### Antimony-doped crystals and their calculated substitution energy and distance to the site's neighbours

Below, substitution energy and distance to the site's neighbours for 16 antimony-doped crystals. All of it was calculated in UPET 0.3.1 at the PET-OMat-S level.

```
crystal,crystal structure,defect,substitution energy (eV),mean distance to neighbours (Å)
KNaSe,half-Heusler,"Sb-doped, cell of 24 atoms",2.9,3.333
Pb6Te5Se,C2/m,"Sb-doped, cell of 24 atoms",1.3,3.174
Cd5Te4S,R3m,"Sb-doped, cell of 30 atoms",1.8,3.003
Sn2SeS3,Imm2,"Sb-doped, cell of 24 atoms",1.5,2.929
Pd,fcc,"Sb-doped, cell of 27 atoms",-2.0,2.801
LiGaSe2,Pna2_1,"Sb-doped, cell of 32 atoms",2.3,2.755
Mg2Zn3SnSe3S3,P31m,"Sb-doped, cell of 36 atoms",2.0,2.698
SiGe7,P3m1,"Sb-doped, cell of 32 atoms",0.5,2.659
TaCu3S4,P-43m,"Sb-doped, cell of 32 atoms",2.2,2.652
Si3Ge2,Imm2,"Sb-doped, cell of 30 atoms",0.8,2.615
ZnCu2GeSe4,I-42m,"Sb-doped, cell of 32 atoms",1.3,2.573
VMoN2,P-6m2,"Sb-doped, cell of 36 atoms",6.8,2.300
Hf3Sn3N8,R-3m,"Sb-doped, cell of 28 atoms",0.7,2.181
SiGe4SnN8,C2/m,"Sb-doped, cell of 28 atoms",1.7,2.046
La2Ti2O7,Fd-3m,"Sb-doped, cell of 44 atoms",4.7,2.028
SiGe3O8,C2/m,"Sb-doped, cell of 48 atoms",4.2,1.982
```

In this table, distance to the site's neighbours and substitution energy show no clear relation.

All defects here are neutral. Their energies are for atoms exchanged with the pure elements.